# Calculated shear modulus, band gap, elastic constant C11 and elastic constant C12 of crystals that contain fluorine

I calculated the shear modulus, band gap, elastic constant C11 and elastic constant C12 of 8 crystals that contain fluorine with PBE+D3(BJ), running the unnamed code, and set out the values in the table below.

| crystal | structure | shear modulus (GPa) | band gap (eV) | C11 (GPa) | C12 (GPa) |
|---|---|---|---|---|---|
| TaF5 | I4/m | 16 | 5.1 | 13.2 | 5.9 |
| BiF5 | I4/m | 13 | 2.1 | 14.5 | 6.0 |
| NbF5 | I4/m | 15 | 4.5 | 12.9 | 6.1 |
| AsF5 | I4/m | 10 | 3.9 | 8.5 | 6.2 |
| PF5 | I4/m | 9 | 6.0 | 8.0 | 6.8 |
| Au2BrF | I4_1md | 5 | 0.8 | 30.3 | 12.7 |
| KYI2F2 | R3m | 7 | 0.5 | 35.1 | 22.9 |
| Sc2Br3F3 | R3 | 8 | 3.0 | 74.0 | 34.6 |

There is a tendency, though not a strict one, for the shear modulus to decrease as the elastic constant C12 increases. A counterexample: Sc2Br3F3 (elastic constant C12 34.6 GPa, shear modulus 8 GPa) and Au2BrF (elastic constant C12 12.7 GPa, shear modulus 5 GPa). The elastic constant C12 of Sc2Br3F3 is higher, yet its shear modulus is higher.

The elastic constant C12 hardly distinguishes NbF5 from AsF5, being 6.1 GPa and 6.2 GPa respectively. Their shear modulus does: 15 GPa for NbF5, 10 GPa for AsF5. The elastic constant C12 ranges from 5.9 GPa for TaF5 to 34.6 GPa for Sc2Br3F3.